Results for crystals of two elements: static permittivity and minimum optical phonon frequency

For 19 crystals of two elements, the static permittivity and minimum optical phonon frequency were calculated with LDA using Quantum ESPRESSO 7.5, and the results are gathered in the following table.

```
crystal	static relative permittivity	min. optical phonon at Γ (cm⁻¹)
BN (wurtzite)	6.66	475
La2O3 (P-3m1)	23.41	109
GeO2 (rutile)	13.26	149
AlN (wurtzite)	8.47	238
K2Se (antifluorite)	5.69	129
BeTe (wurtzite)	8.35	67
Y2O3 (P-3m1)	18.02	145
SnO2 (P3_221)	9.98	105
ZrO2 (P4_2/nmc)	39.93	143
MgF2 (rutile)	5.18	75
SiC (P6_3mc)	10.48	192
PbF2 (fluorite)	24.09	126
TiO2 (I4_1/amd)	43.16	153
AlAs (wurtzite)	11.49	68
LiF (wurtzite)	4.16	153
Ga2O3 (R-3c)	14.12	160
SnO2 (I4_1/amd)	9.48	149
BP (wurtzite)	9.32	213
ZrO2 (P2_1/c)	19.34	118
```

Within this set, BN has the highest minimum optical phonon frequency, at 475 cm⁻¹, whereas BeTe has the lowest minimum optical phonon frequency, at 67 cm⁻¹. No clear relation between the static permittivity and the minimum optical phonon frequency emerges from these results. AlN and BeTe share almost the same static permittivity (8.47 as against 8.35), and yet the minimum optical phonon frequency of AlN, 238 cm⁻¹, stands clearly apart from the 67 cm⁻¹ of BeTe.